Progress table: longitudinal speed of sound, mean nearest-neighbour distance and density of states near the Fermi level of elemental crystals

The table below lists the longitudinal speed of sound, mean nearest-neighbour distance and density of states near the Fermi level I have calculated so far for 11 elemental crystals, using LAK in VASP 6.6.1.

```
crystal  structure  longitudinal speed of sound (km/s)  mean nearest-neighbour distance (Å)  DOS within 0.2 eV of the Fermi level (states/eV per atom)
Sn         diamond                                 3.6                               2.9133                                                       0.03
Au             fcc                                 2.6                               3.0084                                                       0.28
W              bcc                                 5.2                               2.7582                                                       0.34
Mo             bcc                                 6.4                               2.7681                                                       0.54
Cr             bcc                                 7.7                               2.4793                                                       0.57
Co             fcc                                 6.1                               2.5383                                                       0.63
Ru             fcc                                 6.5                               2.7140                                                       1.11
Ni             fcc                                 6.3                               2.5081                                                       1.17
Rh             fcc                                 5.8                               2.7371                                                       1.37
Ti             fcc                                 6.2                               2.9525                                                       1.50
Pt             fcc                                 3.5                               2.8308                                                       1.85
```

Of the crystals in the table, Cr has the highest longitudinal speed of sound (7.7 km/s) and Au the lowest longitudinal speed of sound (2.6 km/s). On the whole, a smaller mean nearest-neighbour distance is mostly found in the crystals whose longitudinal speed of sound is higher. The trend does not hold for Mo and Co. Although the longitudinal speed of sound of Mo is higher (6.4 km/s compared with 6.1 km/s), its mean nearest-neighbour distance of 2.7681 Å is larger than the 2.5383 Å of Co. The same kind of exception appears for Ti and W. With 6.2 km/s, the longitudinal speed of sound of Ti is higher than the 5.2 km/s of W, yet the mean nearest-neighbour distance of Ti, 2.9525 Å, is larger than that of W, 2.7582 Å.